We use SevenNet to calculate, with SevenNet-0, the distance to the site's neighbours and substitution energy of 17 boron-doped crystals. The table collects the results.

| crystal | crystal structure | defect | mean distance to neighbours (Å) | substitution energy (eV) |
|---|---|---|---|---|
| TiSiO4 | Cmmm | B-doped, cell of 24 atoms | 2.049 | 3.504 |
| Hf5C2N3 | R-3m | B-doped, cell of 30 atoms | 2.353 | 2.742 |
| ZnSe | wurtzite | B-doped, cell of 36 atoms | 2.137 | 2.391 |
| Zr3HfN4 | P-6m2 | B-doped, cell of 32 atoms | 2.335 | 2.376 |
| Ge | diamond | B-doped, cell of 54 atoms | 2.138 | 1.041 |
| Ti4CN3 | R-3m | B-doped, cell of 32 atoms | 2.148 | 0.971 |
| Zr5Al2C3 | R-3m | B-doped, cell of 30 atoms | 2.370 | 0.940 |
| TiC | rock salt | B-doped, cell of 54 atoms | 2.242 | 0.892 |
| Si2Ge | Cm | B-doped, cell of 24 atoms | 2.153 | 0.844 |
| TaNb5C6 | R32 | B-doped, cell of 24 atoms | 2.241 | 0.784 |
| Si3C2 | R-3m | B-doped, cell of 40 atoms | 2.013 | 0.771 |
| Hf2Ta3NbC6 | Pm | B-doped, cell of 24 atoms | 2.312 | 0.442 |
| In2Ge2O7 | C2/m | B-doped, cell of 33 atoms | 1.519 | 0.390 |
| C | – | B-doped, sheet, cell of 54 atoms | 1.491 | 0.330 |
| Ta6C2N | P312 | B-doped, cell of 27 atoms | 2.253 | 0.302 |
| ZrNbCN | P4/mmm | B-doped, +3.6% biaxial strain in the (001) plane, cell of 32 atoms | 2.336 | −0.225 |
| Cr23C6 | Fm-3m | B-doped, cell of 29 atoms | 2.148 | −0.231 |

Here the substitution energy gives no clear guide to the distance to the site's neighbours.

The defects are neutral, and their energies refer to atoms exchanged with the pure elements.